The following table contains calculated band gaps for 9 crystals that contain tin. The calculations were done with revPBE in GPAW 26.7.0. The structures used here are those obtained from an earlier relaxation with PBEsol. Note on the mean atomic mass: it follows from the formula and does not depend on the calculations.

\begin{tabular}{lrr}
\hline
crystal & mean atomic mass (u) & band gap (eV) \\
\hline
AuSn2 (I4/mmm) & 144.8 & 0.0 \\
Sn3N4 (P6\_3/m) & 58.9 & 0.2 \\
SrZrSnPbO6 (P4/mmm) & 60.1 & 2.1 \\
Si2Sn (P3m1) & 58.3 & 0.2 \\
Si3Ge4Sn (P-43m) & 61.7 & 0.3 \\
SnPb7 (P3m1) & 196.1 & 0.0 \\
KLaSn2S6 (P4/mmm) & 60.8 & 0.0 \\
CsRbSnF6 (P3m1) & 50.1 & 5.6 \\
Si2Ge3SnN8 (Pm) & 36.1 & 2.3 \\
\hline
\end{tabular}

Crystals with a higher mean atomic mass tend to have a smaller band gap, although the trend is not without exceptions. The tendency does not hold for SrZrSnPbO6 and Si2Sn. The mean atomic mass of SrZrSnPbO6 is higher (60.1 u, against 58.3 u for Si2Sn). Its band gap is larger (2.1 eV, against 0.2 eV).

I note that revPBE usually gives band gaps smaller than those measured.